# Point defects in crystals that contain silicon: maximum shift of a host atom and defect formation energy

Let's start with the table. It has 10 point defects in crystals that contain silicon, and the maximum shift of a host atom and defect formation energy for each come from calculations with PET-MAD-S 1.6 in UPET.

```
crystal,crystal structure,defect,max. shift of a host atom (Å),defect formation energy (eV)
Si2GeC,P3m1,"Si-on-C antisite, +2% biaxial strain in the (0001) plane, cell of 36 atoms",0.32,-1.21
Si2Ge7Sn,R3m,"Ge-on-Sn antisite, cell of 40 atoms",0.16,-0.34
ZrTiSi4,F222,"B interstitial, cell of 37 atoms",0.33,-0.20
Si2GeSnC2,Cm,"Sn-on-Ge antisite, cell of 36 atoms",0.15,1.35
PtIrSi2,Cm,"Ir vacancy (site 3 of 3), cell of 31 atoms",0.18,2.54
ZrTiSi2,P2_1/m,"Ti vacancy, cell of 31 atoms",0.11,3.16
TaSiC2,P6_3mc,"Si-on-C antisite (next to 1 Si and 3 Ta), cell of 32 atoms",0.64,3.87
HfSi,Pnma,"Si interstitial, cell of 33 atoms",0.32,4.24
MoSi3C4,P3m1,"Si vacancy (site 3 of 3), cell of 31 atoms",0.23,5.41
SiC,P6_3mc,"Si interstitial, cell of 33 atoms",0.18,10.42
```

Knowing the maximum shift of a host atom of a crystal in this table doesn't really tell you much about its defect formation energy. The defect formation energy spans from -1.21 eV for the Si-on-C antisite in Si2GeC up to 10.42 eV for the Si interstitial in SiC. So the defects are taken as neutral, and each energy refers to atoms being exchanged with the pure elements.